Here we have 8 crystals of space group Immm that contain fluorine. Their density and lattice parameter a were computed with PBEsol, using Quantum ESPRESSO. The formula alone gives the mean atomic mass, so that column does not depend on the calculations.

```
crystal  density (g/cm³)  mean atomic mass (u)  a (Å)
Cd2HgF6              7.4                  59.9  3.848
Ca2MgF6              3.3                  24.3  3.755
CrAlF5               3.5                  24.9  3.609
MnAlF5               3.5                  25.3  3.595
AlFeF5               3.6                  25.4  3.563
AlCoF5               3.7                  25.8  3.531
AlNiF5               3.8                  25.8  3.494
Na2LiF3              2.7                  18.3  3.114
```

The lattice parameter a runs from 3.114 Å for Na2LiF3 up to 3.848 Å for Cd2HgF6. There is no obvious pattern linking the mean atomic mass to the lattice parameter a in these results.